## Calculated density, band gap and mean nearest-neighbour distance of crystals of three elements

Using Quantum ESPRESSO 7.5 with WC, the density, band gap and mean nearest-neighbour distance were calculated for 15 crystals of three elements, and the results are gathered in the table.

| crystal | structure | density (g/cm³) | band gap (eV) | mean nearest-neighbour distance (Å) |
|---|---|---|---|---|
| LiSc2Pt | Heusler | 6.950 | 0.0 | 2.8294 |
| ZrRu2Sn | Heusler | 10.407 | 0.0 | 2.7743 |
| ZnCdTe2 | P3m1 | 5.773 | 0.7 | 2.6835 |
| ZrFe2Sn | Heusler | 9.117 | 0.0 | 2.6695 |
| MnPdSb | half-Heusler | 8.134 | 0.0 | 2.6576 |
| MgHgSe2 | P3m1 | 5.754 | 0.2 | 2.6027 |
| MgZnSe2 | P-4m2 | 4.247 | 1.7 | 2.4815 |
| Al3InP4 | P-43m | 3.077 | 1.6 | 2.3948 |
| La2CuO4 | I4/mmm | 6.827 | 0.0 | 2.1984 |
| HfSnO4 | P4/mmm | 9.187 | 0.7 | 2.1931 |
| ScNi3B2 | P6/mmm | 6.572 | 0.0 | 2.1869 |
| ZnIn2O4 | spinel | 6.718 | 1.2 | 2.0667 |
| KSbF6 | Fm-3m | 2.409 | 5.3 | 2.0043 |
| YAlO3 | cubic perovskite | 5.449 | 2.8 | 1.9938 |
| GaCuO2 | P6_3/mmc | 6.253 | 0.9 | 1.8830 |

In this set the density and the band gap pull in opposite directions: where the density is higher, the band gap is mostly smaller. Still, there are departures from the trend, such as HfSnO4 and ScNi3B2. Here HfSnO4 has the higher density, at 9.187 g/cm³ against 6.572 g/cm³, while its band gap is larger, at 0.7 eV against 0.0 eV. On average, the density comes to 9.570 g/cm³ for the 3 crystals that contain tin and to 5.680 g/cm³ for the others.